The following table contains calculated values of the density of states near the Fermi level and Fermi velocity for 16 crystals that contain aluminium. The calculations were performed in FLEUR MaX-R8.1 with PBEsol. The crystal structures used here had previously been relaxed with PBE. The mean atomic mass is included for reference. It is determined by the formula, not by the calculations.

```
crystal             mean atomic mass (u)  DOS within 0.2 eV of the Fermi level (states/eV per atom)  mean Fermi velocity (×10⁵ m/s)
AlAgRhRu (F-43m)                      85                                                       1.22                           2.812
TaAl2 (P6/mmm)                        78                                                       0.66                           3.985
TaAl2 (fluorite)                      78                                                       1.08                           3.595
TiAlRh2 (P4/mmm)                      70                                                       0.84                           2.930
AlAg (C2/m)                           67                                                       0.37                           9.303
AlMo (Cmmm)                           61                                                       0.58                           6.565
AlGa3 (I4/mmm)                        59                                                       0.42                          14.101
Al2CuRu (P4/mmm)                      55                                                       0.31                           6.454
AlCo3 (Cu3Au type)                    51                                                       1.60                           1.530
Ti2AlGa (Pmmm)                        48                                                       0.84                           3.254
AlCu (R-3m)                           45                                                       0.34                           9.317
AlCu (CsCl type)                      45                                                       0.34                           8.894
TiAl2Ni (I4/mmm)                      40                                                       1.06                           2.034
Al2Cu (CdI2 type)                     39                                                       0.23                          10.399
Al3Cu (Cmmm)                          36                                                       0.35                          11.310
Al3Ni (Cu3Au type)                    35                                                       0.49                           6.976
```

In general, crystals with a higher Fermi velocity have a lower density of states near the Fermi level, although the relation is not strict. One exception is AlGa3, compared with Al2CuRu. Although the Fermi velocity of AlGa3 is higher (14.101 ×10⁵ m/s against 6.454 ×10⁵ m/s), its density of states near the Fermi level (0.42 states/eV per atom) is higher than that of Al2CuRu (0.31 states/eV per atom). The 3 crystals that contain titanium have a mean Fermi velocity of 2.739 ×10⁵ m/s, compared with 7.326 ×10⁵ m/s for the remaining crystals. The Fermi velocity ranges from 1.530 ×10⁵ m/s for AlCo3 to 14.101 ×10⁵ m/s for AlGa3.